Crystals of space group Pmm2 compared by formation energy, density and net spin moment per atom

Values: formation energy, density and net spin moment per atom of 13 crystals of space group Pmm2, obtained from PBEsol calculations run in VASP 6.6.1.

\begin{tabular}{lrrr}
\hline
crystal & formation energy (eV/atom) & density (g/cm³) & net moment per atom (μB) \\
\hline
VCoPb2O6 & -1.533 & 7.79 & 0.4 \\
GaCuSn2O6 & -1.262 & 6.51 & 0.0 \\
InCuSn2O6 & -1.230 & 6.12 & 0.0 \\
MnPdS2 & -0.355 & 5.14 & 0.9 \\
MnFe2Pd4Pt5 & -0.186 & 15.22 & 1.1 \\
HfFeCoNi & -0.161 & 11.22 & 0.9 \\
Fe3CoNi5Pt3 & -0.149 & 12.85 & 1.2 \\
Fe2Ni4PdPt & -0.091 & 11.33 & 1.2 \\
Mn2Co3Pt3 & -0.089 & 14.34 & 1.3 \\
Mn4Pb4As3P & -0.053 & 9.04 & 0.0 \\
MnCuAs & -0.020 & 7.84 & 0.9 \\
CoNi2Cu & 0.063 & 9.38 & 0.7 \\
TiSnPbC & 0.903 & 7.58 & 0.4 \\
\hline
\end{tabular}

In most pairs of crystals, the one with the higher density also has the larger net spin moment per atom. Compare Mn4Pb4As3P and MnPdS2: the density is 9.04 g/cm³ against 5.14 g/cm³, so higher for Mn4Pb4As3P, but the net spin moment per atom of Mn4Pb4As3P, 0.0 μB, is smaller than the 0.9 μB of MnPdS2. The density is highest for MnFe2Pd4Pt5, at 15.22 g/cm³, and lowest for MnPdS2, at 5.14 g/cm³.